**Table of ionisation energy and electron affinity for single layers**

This table contains calculated ionisation energy and electron affinity for 12 single layers. Method: HSE03. Code: VASP 6.6.1. Crystal structures were relaxed beforehand with PBE+D3(BJ).

| crystal | ionisation energy (eV) | electron affinity (eV) |
|---|---|---|
| Sb2Te3 | 5.03 | 3.97 |
| Sb2Te2Se | 5.07 | 4.18 |
| Sb2TeSe2 | 5.68 | 4.55 |
| InTe | 5.78 | 3.65 |
| MoS2 | 6.25 | 4.04 |
| InSe | 6.40 | 4.10 |
| SnPbI6 | 6.59 | 5.34 |
| PbI2 | 6.77 | 3.62 |
| InS | 6.83 | 4.21 |
| ZrSnS4 | 7.05 | 6.13 |
| Y2Se3 | 7.17 | 4.52 |
| CdCl2 | 8.78 | 3.64 |

The data show no systematic dependence of electron affinity on ionisation energy.